**Density of states near the Fermi level and density of crystals of three elements**

The following table gives calculated density of states near the Fermi level and density for 10 crystals of three elements. The calculations used LDA and were carried out in Quantum ESPRESSO 7.5. Expect LDA volumes to be a little too small and the corresponding densities a little too large.

| crystal | structure | DOS within 0.2 eV of the Fermi level (states/eV per atom) | density (g/cm³) |
|---|---|---|---|
| CaCu2Si2 | I4/mmm | 0.297 | 4.88 |
| TiAlNi2 | Heusler | 0.838 | 6.66 |
| Fe3RhN | Pm-3m | 1.273 | 9.23 |
| Ni6SbTe2 | I4mm | 0.678 | 9.27 |
| KNbSe3 | cubic perovskite | 0.478 | 4.89 |
| NbCrC | P3m1 | 0.464 | 7.59 |
| NaAlSi | P4/nmm | 0.144 | 2.18 |
| Zr2CN | P4/mmm | 0.248 | 7.19 |
| Li2CuAs | P6_3/mmc | 0.084 | 4.55 |
| Al6CoCu | P-6m2 | 0.384 | 4.20 |

The table shows a positive tendency between density and density of states near the Fermi level. A higher density mostly comes with a higher density of states near the Fermi level. NbCrC and TiAlNi2 go against this tendency. The density of NbCrC (7.59 g/cm³) is higher than that of TiAlNi2 (6.66 g/cm³), yet its density of states near the Fermi level (0.464 states/eV per atom) is lower than the density of states near the Fermi level of TiAlNi2 (0.838 states/eV per atom). The density spans a range from 2.18 g/cm³ for NaAlSi up to 9.27 g/cm³ for Ni6SbTe2. With almost equal density, 9.23 g/cm³ for Fe3RhN and 9.27 g/cm³ for Ni6SbTe2, the two crystals still differ clearly in density of states near the Fermi level, at 1.273 states/eV per atom and 0.678 states/eV per atom.